Using PET-MAD-S 1.6 in UPET, we obtain the elastic constant C33 and transverse speed of sound of 11 crystals of space group P6/mmm that contain boron. The table below lists the results.

| crystal | C33 (GPa) | transverse speed of sound (km/s) |
|---|---|---|
| LaAg3B2 | 139.9 | 2.213 |
| MoB2 | 279.9 | 4.377 |
| NbB2 | 282.4 | 4.873 |
| YB2 | 305.2 | 5.093 |
| Zr3NbB8 | 349.0 | 5.516 |
| LaRu3B2 | 354.1 | 3.014 |
| TaB2 | 405.2 | 4.036 |
| HfB2 | 414.3 | 4.286 |
| ThLaRu6B4 | 424.0 | 3.267 |
| ThRu3B2 | 468.8 | 3.173 |
| VB2 | 517.4 | 6.785 |

Comparing the transverse speed of sound with the elastic constant C33, we see no consistent pattern in this table. The series VB2 517.4 GPa, NbB2 282.4 GPa, TaB2 405.2 GPa differs only in one element, taken from successive rows of one group, and the elastic constant C33 does not follow a single direction.